### Table of net spin moment per atom and Fermi velocity for crystals that contain manganese

This page collects the net spin moment per atom and Fermi velocity of 9 crystals that contain manganese, as calculated with PBEsol in SIESTA.

```
crystal,net moment per atom (μB),mean Fermi velocity (×10⁵ m/s)
Mn2TeSe (R3m),2.4,1.86
MnAu2 (I4/mmm),1.3,8.53
VMnSb2 (P-3m1),1.1,2.34
MnPt3 (Cu3Au type),1.1,3.92
MnGaNi2 (I4/mmm),1.0,4.44
VMnAs2 (P-3m1),0.8,2.71
MnFe2 (CdI2 type),0.5,3.13
MnCo (P4/mmm),0.4,3.53
VMnP2 (P-3m1),0.3,2.55
```

The table shows no clear relationship between the net spin moment per atom and the Fermi velocity. In this set, Mn2TeSe has the lowest Fermi velocity, at 1.86 ×10⁵ m/s, and MnAu2 the highest Fermi velocity, at 8.53 ×10⁵ m/s. Averaged over the 3 entries that contain vanadium, the Fermi velocity comes to 2.53 ×10⁵ m/s, against 4.24 ×10⁵ m/s for the remaining crystals. The series VMnP2 2.55 ×10⁵ m/s, VMnAs2 2.71 ×10⁵ m/s, VMnSb2 2.34 ×10⁵ m/s changes a single element down a group, but the Fermi velocity does not move in one direction along it.